Calculations with MACE-MPA-0 in MACE 0.3.16 gave the change in volume per atom, substitution energy and distance to the site's neighbours of 9 germanium-doped crystals that contain arsenic. These values are collected in the table.

```
crystal       crystal structure                                                                defect  change in volume (%)  substitution energy (eV)  mean distance to neighbours (Å)
Ga4AsP3                     R3m                                            Ge-doped, cell of 32 atoms                  0.81                     1.067                             2.41
Ga3As2P                    P3m1  Ge-doped, +0.5% biaxial strain in the (0001) plane, cell of 24 atoms                  0.64                     0.956                             2.45
GaAlAs2                   P-4m2                                            Ge-doped, cell of 32 atoms                  0.46                     1.214                             2.47
AlInAs2                   P-4m2     Ge-doped, +3% biaxial strain in the (001) plane, cell of 32 atoms                  0.36                     1.353                             2.58
AlInSbAs                    R3m                                            Ge-doped, cell of 28 atoms                  0.32                     0.820                             2.60
Ga2AsP                      R3m                                            Ge-doped, cell of 32 atoms                  0.22                     0.911                             2.42
FeReAs                    P-62m                                            Ge-doped, cell of 27 atoms                 −0.21                    −0.289                             2.33
Fe4AsP                     P4mm                                            Ge-doped, cell of 24 atoms                 −0.27                     0.185                             2.44
Al2In4Sb3As3               P3m1                                            Ge-doped, cell of 36 atoms                 −1.11                     0.579                             2.56
```

The change in volume per atom ranges from −1.11 % for Ge-doped Al2In4Sb3As3 to 0.81 % for Ge-doped Ga4AsP3. The change in volume per atom tends to follow the substitution energy. It is mostly larger where the substitution energy is higher.

Check Ge-doped AlInAs2 and Ge-doped Ga4AsP3 for yourself. Ge-doped AlInAs2 has the higher substitution energy (1.353 eV, against 1.067 eV for Ge-doped Ga4AsP3), yet its change in volume per atom (0.36 %) is smaller than that of Ge-doped Ga4AsP3 (0.81 %). Of the crystals listed, 4 contain gallium. Their change in volume per atom averages 0.53 %, against −0.18 % for the others. Each defect is neutral. Its energy assumes that atoms go to or come from the pure elements.